**Calculated density and net spin moment per atom of crystals of four elements**

Calculations with PBEsol in VASP 6.6.1 were made for 14 crystals of four elements, and the density and net spin moment per atom obtained from them are listed below. The mean atomic mass was not a result of the calculations. It followed directly from the formula.

```
crystal      structure  mean atomic mass (u)  density (g/cm³)  net moment per atom (μB)
Na2LiMnF6        Fm-3m                    22             3.19                      0.40
MnNiC2O6           R-3                    23             4.15                      0.30
ZnAl4CuO8        F-43m                    26             4.57                      0.07
Li4Mn4As3P        Amm2                    42             4.96                      0.50
HfTi2WO8          C222                    49             6.56                      0.13
Ce2YScO6          P3m1                    51             6.27                      0.20
Mn8Co4Si3Ge      P-43m                    52             7.98                      0.75
Zr2CoNi3Si4       C222                    53             6.58                      0.09
Ba3Fe2SO5       P4/mmm                    58             5.98                      0.70
Fe9CoPdPt           Pm                    72             9.97                      2.20
Mn2FeNi4Pt        Pmm2                    74            10.80                      1.25
Mn2Ni4PdPt        Pmm2                    81            11.14                      1.14
MnCd3As2I2        P3m1                    99             5.17                      0.62
La2CoCuSb4       P-4m2                   111             7.75                      0.10
```

In most cases, a crystal with a higher mean atomic mass than another also had a higher density. One exception was MnCd3As2I2: its mean atomic mass was higher than that of Mn8Co4Si3Ge (99 u against 52 u), yet its density, 5.17 g/cm³, was lower than the 7.98 g/cm³ of Mn8Co4Si3Ge. Although the atoms of MnCd3As2I2 were heavier on average than those of Mn8Co4Si3Ge, MnCd3As2I2 had the lower density. This was because each atom occupied more space, 31.92 Å³ compared with 10.82 Å³, and density is mean atomic mass over volume per atom. The values of the density spanned the range between Na2LiMnF6, with 3.19 g/cm³, and Mn2Ni4PdPt, with 11.14 g/cm³. The mean density was 10.64 g/cm³ for the 3 crystals that contain platinum and 5.74 g/cm³ for the others.